### Table of effective electron mass and band gap for crystals that contain tellurium

This table records the effective electron mass and band gap calculated for 8 crystals that contain tellurium. GPAW 26.7.0 was used with TASK throughout. The geometries used here came from an earlier relaxation with PBEsol. No calculation was needed for the mean atomic mass, which followed from the formula.

| crystal | electron mass (mₑ) | band gap (eV) | mean atomic mass (u) |
|---|---|---|---|
| ZnCd3Te4 (Cm) | 0.14 | 2.087 | 114 |
| MgHg2Te2S (Imm2) | 0.11 | 0.858 | 119 |
| In3CuP2Te2 (P-4m2) | 0.09 | 0.770 | 91 |
| CdHg2Te2S (Imm2) | 0.05 | 0.481 | 133 |
| Mg3ZnTe4 (Cm) | 0.26 | 3.103 | 81 |
| Mg4TeS3 (Cm) | 0.37 | 4.134 | 40 |
| Zn2Be3CdTe3Se3 (P31m) | 0.21 | 2.685 | 74 |
| K3TeF (Pm-3m) | 0.48 | 5.182 | 53 |

The largest effective electron mass in the table, 0.48 mₑ, was found for K3TeF. The smallest, 0.05 mₑ, was found for CdHg2Te2S. Without exception, each crystal held the same rank in effective electron mass as in band gap. Splitting the table into the 3 crystals that contain cadmium and the rest gave mean effective electron masses of 0.13 mₑ and 0.26 mₑ. Whether every crystal listed can actually be made was not shown by these calculations. Some exist only on paper.